Using FLEUR with revPBE, the Fermi velocity and density of states near the Fermi level were computed for 6 crystals with the fluorite structure. The table below summarises the results. Before these calculations, the structures had been relaxed using PBEsol. The column of mean atomic mass followed from the formula alone and was not part of the calculated results.

\begin{tabular}{lrrr}
\hline
crystal & mean Fermi velocity (×10⁵ m/s) & mean atomic mass (u) & DOS within 0.2 eV of the Fermi level (states/eV per atom) \\
\hline
NiSi2 & 6.6 & 38 & 0.291 \\
ScI2 & 1.5 & 100 & 1.833 \\
ScBr2 & 1.3 & 68 & 1.909 \\
LuH2 & 7.3 & 59 & 0.190 \\
CoSi2 & 7.5 & 38 & 0.339 \\
ScCl2 & 1.2 & 39 & 1.823 \\
\hline
\end{tabular}

Of the crystals in the table, CoSi2 had the highest Fermi velocity, at 7.5 ×10⁵ m/s, and ScCl2 the lowest, at 1.2 ×10⁵ m/s. Crystals with a higher density of states near the Fermi level tended to have a lower Fermi velocity. This tendency did not hold for ScI2 and ScCl2. Although ScI2 had the higher density of states near the Fermi level (1.833 states/eV per atom against 1.823 states/eV per atom), its Fermi velocity of 1.5 ×10⁵ m/s was higher than the 1.2 ×10⁵ m/s of ScCl2. For the 3 crystals in the table that contain scandium, the Fermi velocity averaged 1.3 ×10⁵ m/s. The remaining crystals averaged 7.1 ×10⁵ m/s. The series ScCl2 1.2 ×10⁵ m/s, ScBr2 1.3 ×10⁵ m/s, ScI2 1.5 ×10⁵ m/s differed only in one element, taken from successive rows of the same group, and showed a rise in Fermi velocity at each step.